## Band gap and volume per atom across crystals that contain germanium

This entry collects band gap and volume per atom of 16 crystals that contain germanium. We calculated everything with PBE+D3(BJ), using VASP 6.6.1. The column for mean atomic mass is just taken from the formula, no calculation involved.

\begin{tabular}{lrrr}
\hline
crystal & band gap (eV) & volume per atom (Å³) & mean atomic mass (u) \\
\hline
ZnGePbS4 (R3m) & 0.000 & 23.01 & 67.64 \\
SiGeSb2 (R3m) & 0.000 & 31.29 & 86.06 \\
HfNbGe2O8 (Pmm2) & 0.000 & 10.64 & 45.39 \\
GeSnAs2 (P3m1) & 0.000 & 29.35 & 85.30 \\
GeSn3Se8 (P2/m) & 0.000 & 24.73 & 88.38 \\
HfGeSeS3 (P3m1) & 0.000 & 21.15 & 71.05 \\
GaGeTe (R-3m) & 0.000 & 27.58 & 89.98 \\
GeSnBi3SbTe8 (Cm) & 0.230 & 32.09 & 140.06 \\
GeSnO4 (Cmmm) & 0.734 & 11.04 & 42.56 \\
SiGePb2N4 (P3m1) & 0.812 & 15.73 & 71.39 \\
GeSn3O8 (P2/m) & 1.841 & 13.10 & 46.40 \\
HfTiGe2O8 (Pmm2) & 2.064 & 11.18 & 41.63 \\
SiGeCO2 (C222\_1) & 2.124 & 11.41 & 28.94 \\
GeS2 (I-42d) & 2.271 & 22.90 & 45.58 \\
GeS2 (Fdd2) & 2.289 & 25.08 & 45.58 \\
SiGeN2O (Cc) & 3.616 & 12.96 & 28.95 \\
\hline
\end{tabular}

- On average, the band gap is 1.730 eV for the 6 crystals that contain oxygen and 0.560 eV for the others.
- Band gap and mean atomic mass tend to move in opposite directions here: where the band gap is larger, the mean atomic mass is mostly lower.
- SiGePb2N4 and HfNbGe2O8 don't fit this. The band gap of SiGePb2N4 is larger (0.812 eV vs. 0.000 eV), but its mean atomic mass of 71.39 u is higher than the 45.39 u of HfNbGe2O8.